For 11 point defects in crystals that contain boron, distance to the site's neighbours and change in volume per atom were calculated with r2SCAN using the unnamed code and are tabulated below.

| crystal | crystal structure | defect | mean distance to neighbours (Å) | change in volume (%) |
|---|---|---|---|---|
| Co2B | I4/mcm | 25% P | 2.20 | 5.488 |
| MgB4 | Pnma | Ge-doped, cell of 40 atoms | 2.06 | 4.223 |
| YB4 | P4/mbm | Ga-doped, cell of 40 atoms | 1.97 | 4.113 |
| BP | zinc blende | In-doped, cell of 54 atoms | 2.31 | 3.775 |
| Mg3BN3 | P4/mmm | P-doped, cell of 56 atoms | 2.37 | 3.712 |
| Al2GaB3N6 | P3m1 | Ge-doped, cell of 48 atoms | 1.92 | 3.185 |
| Ru2B3 | P6_3/mmc | 2.38% Ga | 2.07 | 1.480 |
| LaRh3B | Pm-3m | C-doped, cell of 40 atoms | 2.09 | -0.234 |
| TaZnB4 | Pmmm | 12.5% C | 1.69 | -0.533 |
| Ta3V3B4 | P2/m | 25% N | 2.14 | -1.819 |
| ScB2 | P6/mmm | Mn-doped, cell of 24 atoms | 2.49 | -2.538 |

At 2.49 Å, the distance to the site's neighbours of Mn-doped ScB2 is the largest distance to the site's neighbours in the table. At 1.69 Å, that of TaZnB4 with 12.5% C is the smallest distance to the site's neighbours. Across the table, distance to the site's neighbours and change in volume per atom vary without a clear relation. Ge-doped MgB4 and C-doped LaRh3B have nearly the same distance to the site's neighbours (2.06 Å and 2.09 Å) but a clearly different change in volume per atom (4.223 % and -0.234 %).